For 6 crystals of space group C2/m that contain carbon, the formation energy, lattice parameter c and lattice parameter b were computed at the BLYP level with SIESTA 5.4.2. The values are given in the table. Unlike the other columns, the mean atomic mass was derived from the formula rather than calculated.

<table>
<tr><th>crystal</th><th>formation energy (eV/atom)</th><th>c (Å)</th><th>mean atomic mass (u)</th><th>b (Å)</th></tr>
<tr><td>Sc2C3N6</td><td>-0.848</td><td>5.14</td><td>19.1</td><td>3.59</td></tr>
<tr><td>Y2C3N6</td><td>-0.995</td><td>5.30</td><td>27.1</td><td>3.87</td></tr>
<tr><td>ZrAlW2C4</td><td>-0.257</td><td>5.41</td><td>66.7</td><td>3.14</td></tr>
<tr><td>ZrTiW2C4</td><td>-0.553</td><td>5.56</td><td>69.4</td><td>3.16</td></tr>
<tr><td>ZrNbW2C4</td><td>-0.424</td><td>5.62</td><td>75.0</td><td>3.20</td></tr>
<tr><td>ZrHfW2C4</td><td>-0.567</td><td>5.59</td><td>85.7</td><td>3.23</td></tr>
</table>

The largest lattice parameter c in the table was found for ZrNbW2C4, at 5.62 Å, and the smallest for Sc2C3N6, at 5.14 Å. A larger lattice parameter c was, as a rule, accompanied by a higher mean atomic mass. The comparison of ZrNbW2C4 with ZrHfW2C4 ran counter to this: a lattice parameter c of 5.62 Å against 5.59 Å came with a mean atomic mass of 75.0 u against 85.7 u, so the mean atomic mass of ZrNbW2C4 was lower. These results did not indicate whether all listed crystals are accessible in practice, and some of them have been described only on paper.